Listed below are the work function and density of states near the Fermi level of 11 films with (001) faces, as calculated with PBEsol in GPAW.

| crystal | crystal structure | film | work function (eV) | DOS within 0.2 eV of the Fermi level (states/eV per atom) |
|---|---|---|---|---|
| NbPt2(001) | Immm | 16.9 Å | 5.32 | 0.8 |
| Rh(001) | fcc | 9.5 Å | 5.21 | 1.5 |
| Co2NiPt(001) | – | 9 Å, Ni at the surface | 5.00 | 1.3 |
| Ni2AuSn(001) | Cmcm | 8.6 Å | 4.84 | 0.7 |
| NiSi(001) | P2_13 | 6.7 Å | 4.68 | 0.4 |
| Ta2Nb2Mo2C3(001) | C2/m | 7.0 Å | 4.65 | 0.8 |
| ZrNi4As2(001) | P4_2/mnm | 9.3 Å | 4.57 | 0.8 |
| AlAu(001) | – | 12 Å, Al at the surface | 4.38 | 0.3 |
| Y2Al3SbAs(001) | – | 14 Å, Sb at the surface | 4.01 | 0.3 |
| TaB(001) | – | 8 Å, Ta at the surface | 3.73 | 0.3 |
| ZrTi4N5(001) | Immm | 7.6 Å | 3.06 | 0.5 |

- As a tendency, density of states near the Fermi level and work function rise together. Entries with a higher density of states near the Fermi level generally show a larger work function.
- One exception is ZrTi4N5(001): its density of states near the Fermi level is higher than that of AlAu(001) (0.5 states/eV per atom against 0.3 states/eV per atom), yet its work function is smaller, at 3.06 eV against 4.38 eV.
- Co2NiPt(001) and NbPt2(001) form a further exception. The density of states near the Fermi level of Co2NiPt(001), 1.3 states/eV per atom, is higher than the 0.8 states/eV per atom of NbPt2(001), whereas the work function of Co2NiPt(001), 5.00 eV, is smaller than the 5.32 eV of NbPt2(001).